# Computed maximum atomic spin moment and formation energy for crystals of space group Pmn2_1 that contain oxygen

This table gives the maximum atomic spin moment and formation energy of 9 crystals of space group Pmn2_1 that contain oxygen. All values were calculated with PBE+U using VASP.

```
crystal     max. spin moment of an atom (μB)  formation energy (eV/atom)
CoAg5O4                                  2.9                      −0.456
CrAg5O4                                  2.0                      −0.662
Rb5FeO4                                  4.2                      −1.463
Mn2Zn2CrO8                               3.2                      −1.880
NaVCrO5                                  1.2                      −2.133
LiVCrO5                                  2.0                      −2.157
Li5VO4                                   1.8                      −2.163
KVCrO5                                   2.1                      −2.184
Li2MnSiO4                                4.6                      −2.702
```

The formation energy and the maximum atomic spin moment do not appear to be related in any clear way here. Of the crystals in the table, Li2MnSiO4 has the largest maximum atomic spin moment (4.6 μB) and NaVCrO5 the smallest (1.2 μB). These calculations do not show whether all of these crystals can be made. Some of them exist only on paper.